**Computed formation energy and density in crystals that contain silicon**

Using VASP with PBE, I calculated the formation energy and density of 8 crystals that contain silicon, as listed below.

| crystal | formation energy (eV/atom) | density (g/cm³) |
|---|---|---|
| Si5Ge3Pb4 (P3m1) | 0.348 | 5.87 |
| Si4GeSnC2 (Pm) | 0.322 | 4.00 |
| TiSi3C4 (P3m1) | -0.182 | 3.35 |
| PdSi (NiAs type) | -0.388 | 7.03 |
| Ru8SiGe3 (P-6m2) | 0.037 | 10.36 |
| TiNbSiGe (Pmmn) | -0.415 | 6.28 |
| Hf2Si3GeN8 (Pm) | -0.972 | 5.78 |
| TaNi2Si (P4mm) | -0.308 | 10.51 |

In this table the formation energy and the density showed no clear relation. The density ranged from 3.35 g/cm³ for TiSi3C4 up to 10.51 g/cm³ for TaNi2Si.